Computed minimum direct gap, electron affinity and ionisation energy of selected films with (11-20) faces

Using VASP 6.6.1 with r2SCAN+rVV10, the minimum direct gap, electron affinity and ionisation energy of 11 films with (11-20) faces were calculated, and they are listed in the following table. The crystal structures had been relaxed with PBEsol before these calculations.

```
crystal            crystal structure                    film  minimum direct gap (eV)  electron affinity (eV)  ionisation energy (eV)
GaBiO3(11-20)                    R3c                  11.0 Å                    2.752                    3.98                   6.726
Li2Ga2TeS3(11-20)                  –  8 Å, Te at the surface                    2.086                    3.97                   6.054
SnPbTeS(11-20)                   R3m                   8.6 Å                    1.117                    3.63                   4.658
Zn2SeS(11-20)                    R3m                   5.8 Å                    2.687                    3.56                   6.066
Pb5Te4Se(11-20)                 R-3m                   4.5 Å                    1.387                    3.51                   4.853
Ga2AsN(11-20)                   P3m1                   3.6 Å                    2.344                    3.19                   5.539
MgZn2S3(11-20)                   R3m                   3.8 Å                    3.745                    2.94                   6.687
Al2CO(11-20)                   P-6m2                   5.2 Å                    2.833                    2.90                   5.019
AlBN2(11-20)                       –  9 Å, Al at the surface                    3.091                    2.26                   5.345
MgO(11-20)                  wurtzite                   9.9 Å                    3.692                    2.26                   5.948
SnC(11-20)                  wurtzite         7.1 Å, H-capped                    2.885                    2.07                   4.951
```

The electron affinity and the minimum direct gap tend to move in opposite directions: a larger electron affinity usually goes with a smaller minimum direct gap. Compared with Pb5Te4Se(11-20), GaBiO3(11-20) has a larger electron affinity (3.98 eV against 3.51 eV) but a larger minimum direct gap (2.752 eV against 1.387 eV), which runs against the trend.

Likewise, MgZn2S3(11-20) has a larger electron affinity than SnC(11-20) (2.94 eV and 2.07 eV), while its minimum direct gap is larger, with 3.745 eV compared with 2.885 eV. The electron affinity of GaBiO3(11-20), 3.98 eV, is the largest value in the table, and that of SnC(11-20), 2.07 eV, is the smallest.